## Mean nearest-neighbour distance, density of states near the Fermi level and work function of films that contain germanium

The table below lists the mean nearest-neighbour distance, density of states near the Fermi level and work function of 8 films that contain germanium, calculated with RPBE in SIESTA 5.4.2.

```
crystal            crystal structure                     film  mean nearest-neighbour distance (Å)  DOS within 0.2 eV of the Fermi level (states/eV per atom)  work function (eV)
CoNi3Si3Ge(100)                    –   8 Å, Ge at the surface                                2.310                                                      0.438                4.64
Ni2Pd2Si3Ge(010)                   –  11 Å, Ge at the surface                                2.390                                                      0.480                4.42
MnAlGe(100)                        –   8 Å, Mn at the surface                                2.500                                                      0.523                4.32
MnAl2FeGe2(100)                    –   8 Å, Fe at the surface                                2.489                                                      0.552                4.28
MnCrAl2Ge2(100)                    –   8 Å, Cr at the surface                                2.500                                                      0.491                4.14
ZrNiGe2(100)                  Pmn2_1                    5.9 Å                                2.578                                                      0.669                3.96
Li5Ga6Ru5Ge4(110)                  –  11 Å, Ge at the surface                                2.602                                                      0.545                3.96
HfMnAl2Ge2(100)                    –   8 Å, Hf at the surface                                2.494                                                      0.376                3.00
```

Of all crystals listed, CoNi3Si3Ge(100) shows the largest work function (4.64 eV). At the other end of the range stands HfMnAl2Ge2(100), with 3.00 eV. As a rule, though not without exceptions, a larger mean nearest-neighbour distance is accompanied by a smaller work function. Against this tendency, MnAlGe(100) has a larger mean nearest-neighbour distance than HfMnAl2Ge2(100) (2.500 Å and 2.494 Å) but a larger work function (4.32 eV and 3.00 eV).